**Effective electron mass and band gap of crystals of four elements**

Using GPAW with PW91, we obtained the effective electron mass and band gap of 14 crystals of four elements, listed in the table below. All crystals entered the calculations in structures previously relaxed with LDA. The mean atomic mass column is computed from the chemical formula alone.

```
crystal      structure  mean atomic mass (u)  electron mass (mₑ)  band gap (eV)
SiGePb2O8           Pm                  53.6                0.28           0.40
In2Au2Se3S          C2                 111.6                0.27           0.82
Mg3Cd4HgTe8         Pm                 109.0                0.09           0.97
Mg3Cd4HgS8          Pm                  61.2                0.17           1.40
ZnCdHgTe3         Imm2                 126.9                0.04           0.41
CaCdSi2O6         C2/c                  30.5                0.43           3.82
Zn4CdSnO6           R3                  49.1                1.34           1.61
Li2In2Se3S          C2                  64.1                0.23           1.86
MgZn4CdO6           R3                  41.2                0.18           1.00
CaMgSi2O6         C2/c                  21.7                0.45           5.53
Zn2Cd2Te3Se        R3m                 102.2                0.08           0.37
NaTaSO2         P4/mmm                  53.6                0.25           1.25
GaB2PN2           P3m1                  25.1                0.41           0.66
Sr2HfTiO6         P4mm                  49.8                0.64           2.71
```

The mean atomic mass and the effective electron mass tend to move in opposite directions. Where the mean atomic mass is higher, the effective electron mass is mostly smaller. Compare In2Au2Se3S and Mg3Cd4HgS8: the mean atomic mass is 111.6 u for In2Au2Se3S and 61.2 u for Mg3Cd4HgS8, while the effective electron mass is 0.27 mₑ and 0.17 mₑ. Against the tendency, the effective electron mass of In2Au2Se3S is larger. Likewise, SiGePb2O8 has a higher mean atomic mass than MgZn4CdO6 (53.6 u against 41.2 u), and still its effective electron mass is larger: 0.28 mₑ for SiGePb2O8, 0.18 mₑ for MgZn4CdO6. The mean atomic mass barely separates Zn4CdSnO6 (49.1 u) from Sr2HfTiO6 (49.8 u), while the effective electron mass does: 1.34 mₑ against 0.64 mₑ.

Measured band gaps are usually larger than those calculated with PW91.